**Computed values of density, product of resistivity and mean free path and mean nearest-neighbour distance for crystals of two elements**

GPAW calculations at the PBEsol level were carried out for 6 crystals of two elements, and the resulting density, product of resistivity and mean free path and mean nearest-neighbour distance are tabulated below. No calculation is required for the mean atomic mass, which is determined by the formula.

<table>
<tr><th>crystal</th><th>structure</th><th>density (g/cm³)</th><th>resistivity × mean free path (×10⁻¹⁶ Ω m²)</th><th>mean atomic mass (u)</th><th>mean nearest-neighbour distance (Å)</th></tr>
<tr><td>CaSi2</td><td>I4_1/amd</td><td>2.65</td><td>21.480</td><td>32</td><td>2.5517</td></tr>
<tr><td>KLi3</td><td>Fm-3m</td><td>0.78</td><td>14.414</td><td>15</td><td>3.4630</td></tr>
<tr><td>NbPd3</td><td>I4/mmm</td><td>11.43</td><td>13.093</td><td>103</td><td>2.7425</td></tr>
<tr><td>Zr2Cd</td><td>I4/mmm</td><td>7.70</td><td>13.030</td><td>98</td><td>3.0270</td></tr>
<tr><td>SrLi3</td><td>Fm-3m</td><td>1.52</td><td>12.887</td><td>27</td><td>3.3734</td></tr>
<tr><td>AgAu</td><td>P4/mmm</td><td>14.96</td><td>9.309</td><td>152</td><td>2.8663</td></tr>
</table>

The highest density in the table is found for AgAu (14.96 g/cm³), the lowest for KLi3 (0.78 g/cm³). The crystals are ranked identically by mean atomic mass and by density.